## Volume per atom, formation energy and density of crystals that contain cadmium

Using PBEsol in the unnamed plane-wave code, we calculated the volume per atom, formation energy and density of 19 crystals that contain cadmium, and the results are listed below. Mean atomic mass needs no calculation of the crystal. It is fixed by the formula.

```
crystal	structure	volume per atom (Å³)	formation energy (eV/atom)	density (g/cm³)	mean atomic mass (u)
CdSiO3	R-3	10.3	-2.0899	6.05	37.7
Cd2SiGeO6	R3	10.8	-1.8004	6.46	42.2
MgCd3SiSnO8	R3m	12.2	-1.7421	6.18	45.5
TaCd2N3	C2/m	12.4	-0.1796	10.00	74.6
Zn3CdO4	P-4m2	12.7	-1.3339	6.08	46.6
MgZnCd2O4	P3m1	13.9	-1.5006	5.65	47.3
Ti2CdSi	Imma	15.9	-0.3124	6.16	59.1
Zn2Cd6Se5S3	R3m	20.3	-0.4778	6.64	81.0
MgCr4CdSe8	F-43m	21.5	-0.5893	5.38	69.7
Zn2CdHgS4	R3m	22.0	-0.5914	5.39	71.5
GaCd2AgS4	I-42m	22.8	-0.5867	4.83	66.3
Cd8Te4Se3S	C2/m	24.3	-0.3556	7.18	104.9
Cd6As3P	R-3m	24.8	0.1226	6.23	93.0
Cd5Se2S3	I-4m2	26.0	-0.6094	5.21	81.6
CdAg2PbTeS3	Cm	26.5	-0.1864	5.95	94.9
CdTe	P3_121	30.3	-0.3011	6.58	120.0
ZnCd4Te3Se2	R3m	30.4	-0.4478	5.76	105.6
Cd2Sn2Sb3P	C2	31.7	-0.0049	5.63	107.3
Cd4Te3Se	P-4m2	32.6	-0.4198	5.81	113.9
```

In most cases, the crystals with a higher mean atomic mass also show a higher formation energy. Counterexample: Cd5Se2S3, mean atomic mass 81.6 u, formation energy -0.6094 eV/atom, against Ti2CdSi, mean atomic mass 59.1 u, formation energy -0.3124 eV/atom. The mean atomic mass is higher for Cd5Se2S3, the formation energy lower. The highest formation energy in the table belongs to Cd6As3P (0.1226 eV/atom). The lowest formation energy belongs to CdSiO3 (-2.0899 eV/atom). Of the crystals listed, 5 contain oxygen. Their mean formation energy is -1.6934 eV/atom, while the others have a mean of -0.3528 eV/atom.